The table below lists the electron affinity and ionisation energy of 7 films that contain indium, all calculated with revPBE+D3(BJ) in CP2K 2026.2. The crystal structures used here had been relaxed beforehand with PBEsol.

| crystal | crystal structure | film | electron affinity (eV) | ionisation energy (eV) |
|---|---|---|---|---|
| In2O3(0001) | R-3c | 7.3 Å | 4.92 | 6.63 |
| Ga3InAs2P2(010) | Cm | 6.0 Å | 4.57 | 5.00 |
| AlIn4Sb2P3(010) | Cm | 6.4 Å | 4.43 | 4.97 |
| AlGa2In2P5(11-20) | R3m | 7.9 Å | 3.95 | 5.36 |
| Ga2InN3(100) | Cmc2_1 | 9.9 Å | 4.64 | 5.99 |
| GaIn3AsN3(11-20) | P3m1 | 7.1 Å | 4.34 | 4.48 |
| AlIn2Cu3O6(100) | C2/m | 7.0 Å | 5.34 | 5.40 |

The ionisation energy ranges from 4.48 eV for GaIn3AsN3(11-20) up to 6.63 eV for In2O3(0001). Crystals with a larger electron affinity tend to have a higher ionisation energy as well. You can see an exception in AlIn4Sb2P3(010) and AlGa2In2P5(11-20): AlIn4Sb2P3(010) has the larger electron affinity of the two, 4.43 eV compared with 3.95 eV, and still its ionisation energy (4.97 eV) is lower than that of AlGa2In2P5(11-20) (5.36 eV).